Point defects in crystals that contain silicon, calculated defect formation energy and maximum gap near the Fermi level

This memo covers 17 point defects in crystals that contain silicon. Their defect formation energy and maximum gap near the Fermi level were calculated with GPAW using LDA, and the results are tabulated below.

| crystal | crystal structure | defect | defect formation energy (eV) | max. gap near the Fermi level (eV) |
|---|---|---|---|---|
| TaAlSi2O8 | I-4m2 | Al-on-Si antisite (site 2 of 2), cell of 24 atoms | 2.8 | 4.372 |
| SiGeN2O | Cc | Ge-on-Si antisite, cell of 30 atoms | 2.9 | 3.847 |
| Si3N4 | I-43d | Si vacancy, cell of 27 atoms | 8.3 | 3.462 |
| Si3Ge3N8 | P-6 | Si-on-Ge antisite, cell of 28 atoms | -2.5 | 3.446 |
| Mg2SiGeN4 | P2_1 | Ge vacancy, cell of 31 atoms | 9.9 | 2.911 |
| TiSiN2O | P2_1 | Si-on-Ti antisite, cell of 30 atoms | 0.4 | 2.417 |
| SiGeSn2O8 | C2/m | O vacancy (next to 1 Ge and 2 Sn), cell of 35 atoms | 4.1 | 1.843 |
| Si5GeN8 | Pm | N vacancy (site 2 of 8), cell of 27 atoms | 4.8 | 1.466 |
| Si4SnC5 | R3m | Si-on-Sn antisite, cell of 40 atoms | -3.1 | 1.322 |
| Si2GeN4 | P2_1/m | N vacancy (site 4 of 4), cell of 27 atoms | 5.6 | 1.303 |
| Mg2SiSnN4 | I-4 | Mg interstitial, cell of 33 atoms | 4.2 | 1.270 |
| ZnSiN2 | P3m1 | Si interstitial, cell of 37 atoms | 3.9 | 0.822 |
| Si7SnC8 | F-43m | C vacancy (next to 3 Si and 1 Sn), cell of 31 atoms | 2.2 | 0.722 |
| SiC | zinc blende | Si vacancy, cell of 53 atoms | 7.4 | 0.508 |
| Si | diamond | Si interstitial, cell of 33 atoms | 3.4 | 0.412 |
| Si5Ge3 | Amm2 | Ge interstitial, cell of 33 atoms | 3.3 | 0.379 |
| Si5Ge | C2/m | Li interstitial, cell of 37 atoms | 0.0 | 0.230 |

The maximum gap near the Fermi level shows no clear dependence on the defect formation energy in these results. Of the crystals listed, the Ge vacancy in Mg2SiGeN4 has the highest defect formation energy (9.9 eV) and the Si-on-Sn antisite in Si4SnC5 the lowest (-3.1 eV).

Only neutral defects are considered. Their energies assume exchange of atoms with the pure elements.